## Crystals of space group R-3m that contain sulfur: formation energy, band gap and lattice parameter a

The formation energy, band gap and lattice parameter a of 13 crystals of space group R-3m that contain sulfur were calculated with LDA, using GPAW 26.7.0, and are given in the table.

```
crystal  formation energy (eV/atom)  band gap (eV)  a (Å)
ZnHgS2                        −0.38          0.000  3.655
CdHgS2                        −0.38          0.000  3.803
HgPbS2                        −0.39          0.000  4.003
Pb2SeS                        −0.57          0.000  4.197
Pb2SO                         −0.83          0.000  3.858
TaS2                          −1.21          0.000  3.290
RbScS2                        −1.91          1.459  3.759
CsLuS2                        −1.97          1.630  3.899
RbLuS2                        −1.98          1.871  3.884
RbLaS2                        −2.01          2.384  4.230
CsLaS2                        −2.01          2.209  4.246
KLaS2                         −2.02          2.400  4.206
Ba2SO                         −2.42          1.718  4.126
```

Lattice parameter a is largest for CsLaS2 (4.246 Å) and smallest for TaS2 (3.290 Å). Crystals with a larger band gap mostly have a larger lattice parameter a, with some exceptions. Compare RbLuS2 and Pb2SeS. RbLuS2 has a larger band gap (1.871 eV vs 0.000 eV), but its lattice parameter a is smaller: 3.884 Å vs 4.197 Å. For the 3 crystals that contain lanthanum, mean lattice parameter a is 4.227 Å. For all others it is 3.847 Å. KLaS2 4.206 Å, RbLaS2 4.230 Å, CsLaS2 4.246 Å: going down the group, lattice parameter a increases each time.